**Degree of spin polarisation near the Fermi level and net spin moment per atom of crystals of four elements**

We calculated degree of spin polarisation near the Fermi level and net spin moment per atom for 10 crystals of four elements with optB88-vdW, using SIESTA. The table gives the results. Before the calculations, each structure was relaxed with rev-vdW-DF2.

| crystal | degree of spin polarisation (%) | net moment per atom (μB) |
|---|---|---|
| MnMoAs2Cl2 (Cm) | 4.38 | 0.42 |
| FeSbSO2 (Pmm2) | 6.64 | 0.63 |
| MnFeP2S6 (C2) | 7.73 | 0.80 |
| FeBiSO2 (Pmm2) | 19.64 | 0.69 |
| FeAsSO2 (Pmm2) | 33.19 | 0.56 |
| Cr2PtTe4Se2 (P3m1) | 37.84 | 0.58 |
| VMoSe2S2 (P-6m2) | 46.92 | 0.11 |
| VWTe3Se (P3m1) | 47.32 | 0.14 |
| FeBiSbTe4 (R3m) | 70.02 | 0.56 |
| Cr2SeI2O (Pmm2) | 96.57 | 1.00 |

No clear link between the degree of spin polarisation near the Fermi level and the net spin moment per atom appears here. Of the crystals listed, 4 contain selenium. Their mean degree of spin polarisation near the Fermi level is 57.16 %, compared with 23.60 % for the others.